## Table of maximum zone-centre phonon frequency without LO shift, minimum optical phonon frequency and formation energy: crystals that contain aluminium

We ran MACE-MPA-0 calculations in MACE for 13 crystals that contain aluminium, and the table shows the resulting maximum zone-centre phonon frequency without LO shift, minimum optical phonon frequency and formation energy.

| crystal | max. phonon at Γ, no LO shift (cm⁻¹) | min. optical phonon at Γ (cm⁻¹) | formation energy (eV/atom) |
|---|---|---|---|
| Al2AsP (R3m) | 396.19 | 95.8 | -0.55 |
| LaScAl2O6 (P3m1) | 697.13 | -107.0 | -2.92 |
| Ta3Al5W2 (P4/mmm) | 287.33 | 40.0 | -0.10 |
| Al3InPd2 (Fmm2) | 264.56 | 81.1 | -0.49 |
| Al3Ni2Ag3 (P4mm) | 305.18 | 70.9 | -0.08 |
| AlCoCuRu (F-43m) | 296.27 | 153.3 | -0.12 |
| Y3Al2GaO9 (P-3m1) | 850.40 | -228.3 | -3.08 |
| AlGaCu2Se2S2 (C2) | 383.18 | 68.5 | -0.63 |
| YAlInN3 (Imm2) | 548.41 | -283.5 | -0.76 |
| ZnAl3GaCdO8 (R3m) | 759.77 | 145.3 | -2.46 |
| ZrAlWC (P6_3mc) | 469.56 | 55.6 | -0.39 |
| GaAlAs2 (P-4m2) | 331.15 | 92.8 | -0.42 |
| LaEuAl6Ru4 (P6/mmm) | 328.17 | -30.6 | -0.49 |

- Crystals with a higher maximum zone-centre phonon frequency without LO shift tend to have a lower formation energy, though not in every case.
- One exception is Al3Ni2Ag3. Its maximum zone-centre phonon frequency without LO shift is higher than that of Al3InPd2 (305.18 cm⁻¹ against 264.56 cm⁻¹), yet its formation energy is higher (-0.08 eV/atom against -0.49 eV/atom).
- ZrAlWC and LaEuAl6Ru4 form another exception. The maximum zone-centre phonon frequency without LO shift of ZrAlWC is 469.56 cm⁻¹ and that of LaEuAl6Ru4 is 328.17 cm⁻¹, so ZrAlWC has the higher maximum zone-centre phonon frequency without LO shift of the two. Its formation energy, however, is higher: -0.39 eV/atom for ZrAlWC against -0.49 eV/atom for LaEuAl6Ru4.
- The mean formation energy is -2.82 eV/atom for the 3 crystals that contain oxygen and -0.40 eV/atom for all the others.

The phonon frequencies are listed below. Any negative number here marks an imaginary frequency, which shows that the structure is unstable in this form.